All lattice parameter a and shear modulus values for the 11 crystals of space group P31m below were calculated in tblite at the GFN1-xTB level. Some of the crystals considered here exist only on paper, and calculations of this kind cannot tell whether all of them can be made.

```
crystal,a (Å),shear modulus (GPa)
TaSi5C6,5.55,81.45
B6AsP2N3,5.12,157.33
Si3Ge2PbC6,5.64,107.13
Si5Sn,6.96,37.50
AlGa2In3P6,7.02,31.65
Cu6Br5Cl,7.03,11.75
Si6GeSn5,7.30,24.46
Si5SnC6,5.51,118.08
Al5GaAs3P3,6.82,33.44
YGa3In2N6,5.68,21.91
Al6AsP5,6.79,36.04
```

At one end of the range stands B6AsP2N3, whose shear modulus of 157.33 GPa is the highest in the table, and at the other end Cu6Br5Cl, with 11.75 GPa. In general, a larger lattice parameter a goes along with a lower shear modulus in this set. The tendency does not hold for every pair. Si5Sn has the larger lattice parameter a (6.96 Å against 5.68 Å for YGa3In2N6), yet its shear modulus of 37.50 GPa is higher than that of YGa3In2N6, at 21.91 GPa. Among the 3 crystals that contain carbon, the shear modulus averages 102.22 GPa, whereas the others give a mean of 44.26 GPa.